This brief covers 6 point defects in crystals that contain phosphorus. The distance to the site's neighbours, change in volume per atom and maximum gap near the Fermi level in the table come from my PBE+D3 calculations in GPAW 26.7.0.

| crystal | crystal structure | defect | mean distance to neighbours (Å) | change in volume (%) | max. gap near the Fermi level (eV) |
|---|---|---|---|---|---|
| Al2AsP | Cm | 25% Te, −3.6% biaxial strain in the (11-20) plane | 2.644 | 2.64 | 0.324 |
| Ga4AsP3 | R-3m | Si-doped, cell of 32 atoms | 2.388 | -0.36 | 0.327 |
| GaAlP2 | R3m | 25% Ge | 2.422 | 0.74 | 0.541 |
| Ga2AsP | R3m | 14.3% Te | 2.691 | 2.77 | 0.688 |
| GaP | zinc blende | Pb-doped, cell of 32 atoms | 2.660 | 2.83 | 0.836 |
| AlP | zinc blende | Ge-doped, cell of 32 atoms | 2.449 | 1.07 | 1.212 |

- Of all entries, Ga2AsP with 14.3% Te shows the largest distance to the site's neighbours, 2.691 Å. At the other end is Si-doped Ga4AsP3, with 2.388 Å.
- Where the change in volume per atom is larger, the distance to the site's neighbours is usually larger too.
- Pb-doped GaP and Ga2AsP with 14.3% Te do not fit the tendency. With 2.83 % against 2.77 %, Pb-doped GaP has the larger change in volume per atom, while its distance to the site's neighbours of 2.660 Å is smaller than the 2.691 Å of Ga2AsP with 14.3% Te.